# Point defects in crystals that contain aluminium and their calculated outward shift of the neighbours, maximum shift of a host atom and defect formation energy

For 9 point defects in crystals that contain aluminium, the table gives the outward shift of the neighbours, maximum shift of a host atom and defect formation energy as obtained from MACE-MPA-0 calculations carried out with MACE.

| crystal | crystal structure | defect | mean outward shift of neighbours (Å) | max. shift of a host atom (Å) | defect formation energy (eV) |
|---|---|---|---|---|---|
| Al3GaP4 | P-43m | Al-on-P antisite, cell of 32 atoms | 0.113 | 0.1 | 2.8 |
| Al3In | I4/mmm | In-on-Al antisite (site 1 of 2), cell of 36 atoms | 0.084 | 0.1 | 0.5 |
| Al2BiAs | P3m1 | As-on-Al antisite (next to 1 As and 3 Bi), cell of 36 atoms | 0.071 | 0.1 | 0.9 |
| Al5CuWMo | P4/mmm | Mo-on-Cu antisite, cell of 32 atoms | 0.034 | 0.1 | 0.6 |
| TiTa2NbAl12 | Pmmm | Nb-on-Al antisite (site 1 of 6), cell of 32 atoms | 0.025 | 0.1 | 1.4 |
| Al2CdS4 | I-4 | Al vacancy (site 2 of 2), cell of 34 atoms | -0.015 | 0.1 | 6.2 |
| NbAlCo2 | P4/mmm | Co-on-Nb antisite, cell of 32 atoms | -0.076 | 0.2 | 0.6 |
| BaAl4 | Immm | Al vacancy (5-fold site), −3% biaxial strain in the (100) plane, cell of 24 atoms | -0.275 | 0.3 | 0.8 |
| AlIn2As3 | Imm2 | In vacancy, cell of 29 atoms | -0.295 | 0.3 | 2.2 |

The outward shift of the neighbours ranges from -0.295 Å for the In vacancy in AlIn2As3 to 0.113 Å for the Al-on-P antisite in Al3GaP4. If the crystals are compared in pairs, the one with the larger maximum shift of a host atom mostly has the smaller outward shift of the neighbours.